Project table of crystals of two elements with minimum direct gap, mean nearest-neighbour distance and formation energy

For this entry we calculated the minimum direct gap, mean nearest-neighbour distance and formation energy of 9 crystals of two elements, using LDA as implemented in CP2K.

```
crystal            minimum direct gap (eV)  mean nearest-neighbour distance (Å)  formation energy (eV/atom)
Na3Sb (P6_3/mmc)                      0.47                                3.064                     -0.4479
As2Se3 (C2/m)                         0.49                                2.530                     -0.1273
K2Te3 (Pnma)                          0.68                                3.088                     -0.7282
ZnO (wurtzite)                        0.73                                1.955                     -1.6441
Si7Ge5 (P3m1)                         1.00                                2.359                      0.0177
GaP (zinc blende)                     1.75                                2.339                     -0.4292
TiO2 (Pbca)                           2.25                                1.863                     -3.4044
BN (NiAs type)                        5.38                                1.740                      0.1079
SiO2 (R32)                            7.24                                1.609                     -2.9614
```

Of all the entries, SiO2 has the largest minimum direct gap, at 7.24 eV, and Na3Sb has the smallest, at 0.47 eV. On the whole, the mean nearest-neighbour distance goes down as the minimum direct gap goes up. Expect some exceptions. Take K2Te3 (minimum direct gap 0.68 eV, mean nearest-neighbour distance 3.088 Å) and Na3Sb (minimum direct gap 0.47 eV, mean nearest-neighbour distance 3.064 Å). The first has the larger minimum direct gap, but its mean nearest-neighbour distance is larger, which goes against the trend.